This table holds the mean nearest-neighbour distance and surface energy of 10 films that contain nitrogen. The numbers come from PET-OMat-S calculations run in UPET 0.3.1.

| crystal | crystal structure | film | mean nearest-neighbour distance (Å) | surface energy (J/m²) |
|---|---|---|---|---|
| TaNb2N3(010) | Amm2 | 5.9 Å | 2.113 | 2.637 |
| Zr2AsN(110) | P4/mmm | 10.1 Å | 2.312 | -0.278 |
| ZrHfN2(110) | P4/mmm | 4.5 Å | 2.191 | 1.219 |
| Y2Sc3N5(110) | I4/mmm | 9.3 Å | 2.236 | 0.937 |
| Ti2N(100) | rutile | 14.9 Å | 2.064 | 2.552 |
| GaAlN2(11-20) | P3m1 | 9.4 Å | 1.876 | 1.953 |
| TaW2N3(10-10) | P-62m | 8.6 Å | 2.130 | 1.824 |
| GaN(11-20) | R-3m | 4.7 Å | 1.684 | 1.245 |
| NbN(11-20) | NiAs type | 7.5 Å | 2.129 | 2.263 |
| ScN(001) | rock salt | 9.0 Å | 2.190 | 1.159 |

GaN(11-20) has the smallest mean nearest-neighbour distance of all entries. Zr2AsN(110) has the largest mean nearest-neighbour distance. Compare the surface energy and mean nearest-neighbour distance columns. Mostly, where the surface energy is higher, the mean nearest-neighbour distance is smaller. Take TaNb2N3(010) and GaN(11-20). The surface energy of TaNb2N3(010) is higher (2.637 J/m² vs. 1.245 J/m²), but its mean nearest-neighbour distance is larger (2.113 Å vs. 1.684 Å). This goes against the trend.